**Calculated substitution energy and density of states near the Fermi level of point defects in crystals that contain silicon**

The values of substitution energy and density of states near the Fermi level in this table are calculated, not measured. They come from LDA runs in Quantum ESPRESSO for 9 point defects in crystals that contain silicon.

```
crystal   crystal structure                      defect  substitution energy (eV)  DOS within 0.4 eV of the Fermi level (states/eV per atom)
CoNiSi4              P4/nmm  In-doped, cell of 48 atoms                     1.919                                                       0.21
Mg2PtSi            P6_3/mmc  Ni-doped, cell of 32 atoms                     1.417                                                       0.24
Hf3Si3P8               Imm2  Ta-doped, cell of 28 atoms                     0.868                                                       0.36
Co3NiSi8               Pmmm  Pt-doped, cell of 24 atoms                     0.358                                                       0.23
Ti3V2Si3           P6_3/mcm  Mn-doped, cell of 32 atoms                     0.231                                                       0.70
ZrTi3Si4                 Pm  Hf-doped, cell of 32 atoms                     0.166                                                       0.38
SiGe7                    R3  As-doped, cell of 32 atoms                     0.091                                                       0.24
SiGe2C                  R3m  Ga-doped, cell of 28 atoms                     0.082                                                       0.17
PdPtSi2              Pmn2_1  Zn-doped, cell of 32 atoms                    -0.261                                                       0.23
```

Of all entries, Mn-doped Ti3V2Si3 shows the highest density of states near the Fermi level (0.70 states/eV per atom). The lowest density of states near the Fermi level belongs to Ga-doped SiGe2C (0.17 states/eV per atom). No clear link between substitution energy and density of states near the Fermi level appears here.

All defects here carry no charge. Atoms are exchanged with the pure elements in computing their energies.